**Calculated ionisation energy, minimum direct gap and electron affinity for films with (110) faces**

I ran WC calculations in GPAW 26.7.0 for 18 films with (110) faces, and the table collects the resulting ionisation energy, minimum direct gap and electron affinity. Before these calculations, I had relaxed the crystal structures with PBEsol.

| crystal | crystal structure | film | ionisation energy (eV) | minimum direct gap (eV) | electron affinity (eV) |
|---|---|---|---|---|---|
| NaCl(110) | rock salt | 11.9 Å | 6.26 | 4.346 | 1.91 |
| Li2S(110) | antifluorite | 16.0 Å | 5.36 | 3.379 | 1.98 |
| BN(110) | zinc blende | 12.7 Å | 6.57 | 2.953 | 4.14 |
| K2Tl3I5(110) | – | 15 Å, K at the surface | 4.88 | 2.148 | 3.16 |
| Rb2Tl3I5(110) | – | 15 Å, Rb at the surface | 4.70 | 2.138 | 2.97 |
| CdS(110) | zinc blende | 6.2 Å | 5.92 | 1.803 | 4.12 |
| TlI(110) | – | 15 Å, Tl at the surface | 5.38 | 1.625 | 3.95 |
| In2Tl3I5(110) | – | 15 Å, In at the surface | 5.05 | 1.268 | 4.15 |
| InP(110) | zinc blende | 10.4 Å | 5.18 | 1.107 | 4.20 |
| SiGe(110) | zinc blende | 9.8 Å, H-capped | 4.41 | 1.085 | 3.32 |
| BP(110) | zinc blende | 11.2 Å | 5.38 | 1.068 | 5.17 |
| Si(110) | diamond | 9.6 Å, H-capped | 4.60 | 1.034 | 3.56 |
| InCuSe2(110) | I-42d | 6.1 Å | 4.99 | 0.981 | 4.30 |
| InTe(110) | C2/m | 8.3 Å | 5.01 | 0.826 | 4.61 |
| InSb(110) | zinc blende | 6.9 Å | 4.50 | 0.823 | 4.35 |
| B3P2N(110) | – | 10 Å, N at the surface | 4.91 | 0.664 | 4.25 |
| Hg2SeS(110) | – | 9 Å, S at the surface | 5.52 | 0.579 | 4.94 |
| HgSe(110) | – | 9 Å, Se at the surface | 5.29 | 0.563 | 4.73 |

Crystals with a larger electron affinity mostly turn out to have a smaller minimum direct gap. The tendency does not hold for BP(110) compared with B3P2N(110). Although the electron affinity of BP(110) is larger (5.17 eV against 4.25 eV), its minimum direct gap, 1.068 eV, is larger than the 0.664 eV of B3P2N(110). NaCl(110) has the largest minimum direct gap here (4.346 eV), while HgSe(110) sits at the other end with 0.563 eV.